# Calculated minimum optical phonon frequency and Debye temperature for crystals that contain gadolinium

Using SevenNet 0.13.0 with SevenNet-l3i5, the minimum optical phonon frequency and Debye temperature were calculated for 7 crystals that contain gadolinium. The table below shows what came out. The mean atomic mass is not a result of the calculations. It follows directly from the chemical formula.

```
crystal	min. optical phonon at Γ (cm⁻¹)	elastic Debye temperature (K)	mean atomic mass (u)
GdAlGa2O6 (Cm)	65	436.2	42.0
GdGa3O6 (R3)	124	436.2	46.2
Gd2O3 (P-4m2)	79	314.5	72.5
Gd2SeO (R-3m)	105	280.6	102.4
GdNbS4 (C2/c)	64	277.2	63.1
GdNbSe4 (C2/c)	53	196.0	94.3
GdY5 (Amm2)	46	172.7	100.3
```

Gd2SeO and GdNbS4 have nearly the same Debye temperature, 280.6 K and 277.2 K, but their minimum optical phonon frequency differs clearly: 105 cm⁻¹ against 64 cm⁻¹. There is a tendency in the table: where the Debye temperature is higher, the minimum optical phonon frequency is usually higher as well. It is a tendency, not a strict law, so some crystals may not follow it. We can see an exception when we compare GdAlGa2O6 with Gd2SeO. GdAlGa2O6 has the higher Debye temperature (436.2 K against 280.6 K), and yet its minimum optical phonon frequency of 65 cm⁻¹ is lower than the 105 cm⁻¹ of Gd2SeO. We can split the table into two groups. The 4 crystals that contain oxygen have an average Debye temperature of 366.9 K, and the other crystals average 215.3 K.